We look at 12 crystals that contain antimony in this table. The columns hold the formation energy and volume per atom. Every value was calculated with VASP using rSCAN.

| crystal | formation energy (eV/atom) | volume per atom (Å³) |
|---|---|---|
| B6Sb3AsP2 (P31m) | 0.131 | 15.13 |
| AlGaBiSb (Pmm2) | -0.117 | 30.85 |
| NiSb (NiAs type) | -0.260 | 17.08 |
| GaIn2Sb2As (P3m1) | -0.263 | 30.92 |
| In3Sb2As (I-4m2) | -0.267 | 32.97 |
| GaHgSbSe (R3m) | -0.295 | 29.23 |
| AlGaSbAs (P3m1) | -0.323 | 26.14 |
| Al3GaSb2As2 (R3m) | -0.372 | 26.12 |
| BaSr2CaSb2O (I4mm) | -1.794 | 31.42 |
| BSbO4 (I-4) | -1.796 | 13.11 |
| BaSr3Sb2O (I4mm) | -1.831 | 32.17 |
| BaCa3Sb2O (I4mm) | -1.862 | 28.60 |

Start with the extremes. In3Sb2As has the largest volume per atom in the table, at 32.97 Å³. BSbO4 has the smallest, at 13.11 Å³. Now compare formation energy and volume per atom. In this table there is no clear relation between them.

In this table, 3 crystals contain barium. Their mean volume per atom is 30.73 Å³. The remaining crystals average 24.62 Å³. BSbO4 and BaSr3Sb2O have nearly equal formation energy, -1.796 eV/atom and -1.831 eV/atom. Yet for BSbO4 the volume per atom is 13.11 Å³, and for BaSr3Sb2O it is 32.17 Å³.